## Densities of states near the Fermi level of crystals that contain gold, calculated values

For this sheet I ran PBEsol calculations in CP2K 2026.2 on 10 crystals that contain gold. The table gives the resulting densities of states near the Fermi level. I did not relax the structures again, as this had been done beforehand with PBE. I obtained the mean atomic mass from the formula of each crystal, not from the calculations.

```
crystal	structure	DOS within 0.2 eV of the Fermi level (states/eV per atom)	mean atomic mass (u)
Li2Zn2AgAu	P-6m2	0.33	74.91
Na2Zn2AgAu	P-6m2	0.33	80.26
Mg2Zn2AgAu	P-6m2	0.28	80.70
Li4GaAu2Pb	R3m	0.28	87.33
Zn2AgAuPd2	P-6m2	0.28	108.07
CuAuSb2	P-3m1	0.43	126.01
GaAu	Pnma	0.25	133.35
InAu2	P6_3/mmc	0.28	169.59
CuAu4	C2/m	0.30	170.29
Au7W	Im-3m	1.22	195.33
```

In this table Au7W has the highest density of states near the Fermi level, 1.22 states/eV per atom, and GaAu the lowest, 0.25 states/eV per atom. Knowing the mean atomic mass of a crystal in this table tells me little about its density of states near the Fermi level.

These results say nothing about whether each crystal can be made. A few exist only on paper.